Volume per atom, density and band gap of crystals that contain calcium

We calculated the volume per atom, density and band gap of 14 crystals that contain calcium with PBE, using CP2K, and collected the results in the table below. As a rule, PBE overestimates volumes slightly and so underestimates densities slightly. Keep in mind that some of these crystals have only been described on paper. The calculations do not tell us whether all of them can be made.

```
crystal     structure  volume per atom (Å³)  density (g/cm³)  band gap (eV)
CaGa2P2          R-3m                21.672              3.7            0.0
Ba2CaReS6        I4/m                25.308              4.5            0.0
Sr2CaReS6        I4/m                23.884              4.1            0.0
CaIrS2O          Cmcm                16.647              6.2            0.0
Ca2MgHgPd        Imm2                25.645              5.3            0.0
BaCa2Sb2       Cmc2_1                36.929              4.1            0.3
SrCaH4         P4/mmm                15.259              2.4            0.4
BaCa2P2        Cmc2_1                29.493              3.1            0.8
Ca2TeSe          R-3m                29.738              4.0            1.6
CaMoSnO6         P312                13.953              4.6            1.9
Na2CaV4O12     P4/nbm                14.729              2.9            2.8
CaH2             Pnma                12.015              1.9            3.1
Ca3AsPO8          R3m                12.587              3.6            4.1
CaCl2          rutile                29.468              2.1            5.3
```

By density, CaIrS2O comes out on top with 6.2 g/cm³ and CaH2 at the bottom with 1.9 g/cm³. The band gap mostly goes down as the density goes up. Compare CaMoSnO6 and CaGa2P2. The density is 4.6 g/cm³ for CaMoSnO6 and 3.7 g/cm³ for CaGa2P2, so CaMoSnO6 has the higher density. Still, its band gap of 1.9 eV is larger than the 0.0 eV of CaGa2P2. Ca3AsPO8 and SrCaH4 are another exception. Ca3AsPO8 has the higher density (3.6 g/cm³ against 2.4 g/cm³), yet its band gap is larger than that of SrCaH4: 4.1 eV against 0.4 eV.